## A table of formation energy and band gap for crystals of space group Im-3m that contain oxygen

The table below lists the formation energy and band gap of 10 crystals of space group Im-3m that contain oxygen, calculated with PBE in VASP. Unlike the other columns, the mean atomic mass comes from the chemical formula, not from the calculations.

```
crystal      mean atomic mass (u)  formation energy (eV/atom)  band gap (eV)
Ba3SrHf4O12                    70                       -3.40           3.63
BaSr3Hf4O12                    65                       -3.38           3.70
Ba4Sn3PbO12                    65                       -2.04           0.00
Ba4HfSn3O12                    64                       -2.49           1.94
ReW3O12                        58                       -2.00           0.00
Ba3SrZr4O12                    53                       -3.29           3.17
W3MoO12                        52                       -2.07           0.40
BaSr3Zr4O12                    48                       -3.28           3.26
La4Al3FeO12                    44                       -3.05           0.00
Ba3CaTi4O12                    42                       -3.08           1.74
```

Mean band gap: 3.44 eV for the 4 crystals that contain strontium, 0.68 eV for all others. There is a clear tendency in the table. Crystals whose band gap is larger usually have a formation energy that is lower. Not every pair follows this. For W3MoO12 and La4Al3FeO12 the band gap is 0.40 eV and 0.00 eV, and the formation energy is -2.07 eV/atom and -3.05 eV/atom, so W3MoO12 has the larger band gap but the higher formation energy.